Calculations with vdW-DF-C09 in SIESTA 5.4.2 were performed for 15 crystals of space group P3m1 that contain sulfur, and the resulting density, lattice parameter a and band gap are collected in the table below.

```
crystal,density (g/cm³),a (Å),band gap (eV)
W2TeSe2S,9.136,3.320,0.7
ReSeS,9.015,3.164,0.0
VWTe2SeS,7.724,3.394,0.0
ReMoSe2S2,7.549,3.196,0.0
VWTe2S2,7.418,3.357,0.0
Mo2Se3S,6.576,3.257,0.7
Hf3TiSe5S3,6.553,3.637,0.0
PtSnSeS3,6.392,3.658,0.4
Nb2TeSe2S,6.228,3.461,0.0
Mo2TeS3,6.052,3.247,0.2
Sn2TeS3,5.165,3.782,0.0
Nb2SeS3,5.133,3.340,0.0
Zr2TeS3,4.710,3.691,0.0
Al4Te2SeS,3.637,3.887,0.9
Mg2SeS,2.656,4.142,2.6
```

A larger lattice parameter a tends to go with a lower density in this table. VWTe2SeS and Mo2TeS3 run against this tendency. Although VWTe2SeS has the larger lattice parameter a (3.394 Å, compared with 3.247 Å for Mo2TeS3), its density of 7.724 g/cm³ is higher than the 6.052 g/cm³ of Mo2TeS3. W2TeSe2S (lattice parameter a 3.320 Å, density 9.136 g/cm³) and Nb2SeS3 (lattice parameter a 3.340 Å, density 5.133 g/cm³) agree closely in the first property but not in the second.